Computed values of mean nearest-neighbour distance, formation energy and maximum atomic spin moment: crystals of space group C2/m

Listed below are 8 crystals of space group C2/m with their mean nearest-neighbour distance, formation energy and maximum atomic spin moment, as obtained from r2SCAN+rVV10 calculations in the unnamed code.

| crystal | mean nearest-neighbour distance (Å) | formation energy (eV/atom) | max. spin moment of an atom (μB) |
|---|---|---|---|
| MnRu5Sn6 | 2.675 | −0.11 | 3.74 |
| FeRu5Sn6 | 2.657 | −0.07 | 2.98 |
| CoRu5Sn6 | 2.654 | −0.05 | 1.90 |
| TaCo5 | 2.440 | 0.00 | 1.76 |
| Sr4MnCuO6 | 2.112 | −2.56 | 2.87 |
| MnAl2FeF10 | 1.817 | −3.35 | 4.14 |
| V2Mn2O7 | 1.787 | −2.46 | 3.94 |
| Co2As2O7 | 1.756 | −1.31 | 2.67 |

Crystals with a higher formation energy tend to have a smaller maximum atomic spin moment. Against the trend, MnRu5Sn6, although its formation energy (−0.11 eV/atom) is higher than that of Sr4MnCuO6 (−2.56 eV/atom), has a maximum atomic spin moment of 3.74 μB, which is larger than the 2.87 μB of Sr4MnCuO6. For the 3 entries that contain tin, the mean formation energy is −0.08 eV/atom, compared with −1.94 eV/atom for all other entries.